Calculated gap between filled and empty levels and defect formation energy of point defects in crystals that contain oxygen

Below are calculated values for 8 point defects in crystals that contain oxygen. The table gives the gap between filled and empty levels and defect formation energy, computed with PBEsol in VASP 6.6.1.

```
crystal    crystal structure                                             defect  gap between filled and empty levels (eV)  defect formation energy (eV)
MgZnO2                    Cm         Mg vacancy (site 1 of 2), cell of 35 atoms                                      0.00                           8.1
Si2GeSnO8                 C2                Ge-on-Si antisite, cell of 24 atoms                                      3.18                           3.5
Rb2Sn2O3                R-3m         Rb vacancy (site 2 of 2), cell of 27 atoms                                      0.00                           2.7
Zn4SiSnO8                I-4                  Cu interstitial, cell of 29 atoms                                      0.00                           2.5
Ga3InO6                   R3  In-on-Ga antisite (site 2 of 3), cell of 40 atoms                                      2.12                           1.0
BiSbO4                  C2/c                Sb-on-Bi antisite, cell of 36 atoms                                      2.49                          -0.1
MgNiO3                   R-3                Mg-on-Ni antisite, cell of 40 atoms                                      0.00                          -1.1
SiGeO4                Pmn2_1                Si-on-Ge antisite, cell of 48 atoms                                      2.97                          -3.1
```

The data give no clear trend between the defect formation energy and the gap between filled and empty levels.

The defect energies are for neutral defects. Atoms are exchanged with the pure elements.